The table below lists the formation energy, density and density of states near the Fermi level of 9 crystals that contain ruthenium, all calculated with PBEsol in VASP 6.6.1.

```
crystal,structure,formation energy (eV/atom),density (g/cm³),DOS within 0.2 eV of the Fermi level (states/eV per atom)
Sr2RuO4,I4/mmm,-2.226,6.0,0.48
RuGeO4,Cmmm,-1.367,6.6,0.52
NdRu3Si2,P6/mmm,-0.646,8.7,0.93
ZrVRuSi2,I-4m2,-0.644,6.6,0.98
TiTaCoRu,Pmmm,-0.377,11.3,0.76
AlRu,R-3m,-0.338,7.7,0.73
CoRu2,P6_3/mmc,0.098,11.7,1.01
Ru6W,I4/mmm,0.113,13.7,1.04
CoRu,P2/m,0.163,11.3,1.41
```

One trend stands out: when the density is higher, the formation energy is in most cases higher too. Exceptions do occur, such as CoRu2 compared with CoRu. With 11.7 g/cm³ against 11.3 g/cm³, CoRu2 has the higher density, but its formation energy (0.098 eV/atom) is lower than that of CoRu (0.163 eV/atom).